**Calculated mean nearest-neighbour distance and surface energy for films that contain tellurium**

The table below lists the mean nearest-neighbour distance and surface energy of 13 films that contain tellurium, all calculated with PET-OMat-S in UPET 0.3.1.

| crystal | crystal structure | film | mean nearest-neighbour distance (Å) | surface energy (J/m²) |
|---|---|---|---|---|
| MnZnTe2(11-20) | R3m | 8.7 Å | 2.65 | 0.26 |
| ZnTe(11-20) | P6_422 | 7.1 Å | 2.62 | 0.25 |
| CrPtTe2(11-20) | P-3m1 | 8.3 Å | 2.70 | 0.34 |
| LiInTe2(110) | I-42d | 13.8 Å | 2.76 | 0.28 |
| Zn2BeTeS2(010) | Imm2 | 7.8 Å | 2.28 | 0.36 |
| Pb2TeSe(11-20) | R-3m | 6.7 Å | 3.01 | 0.45 |
| Pb4TeSe2S(100) | I4/mmm | 12.3 Å | 2.90 | 0.09 |
| MgTe2(110) | Pa-3 | 5.0 Å | 2.81 | 0.32 |
| NiPdTeSe(11-20) | P3m1 | 5.9 Å | 2.45 | 0.43 |
| IrTe2(110) | C2/m | 9.3 Å | 2.59 | 0.87 |
| Fe2TeSe(11-20) | R-3m | 3.6 Å | 2.43 | 0.13 |
| ZrTe(010) | Pnma | 3.8 Å | 2.91 | 0.67 |
| SnPb4TeSe4(010) | R3m | 6.5 Å | 2.81 | 0.39 |

No crystal in the table exceeds Pb2TeSe(11-20) in mean nearest-neighbour distance, which reaches 3.01 Å there, and none falls below Zn2BeTeS2(010), at 2.28 Å. If we set the surface energy against the mean nearest-neighbour distance, no clear pattern emerges for these crystals.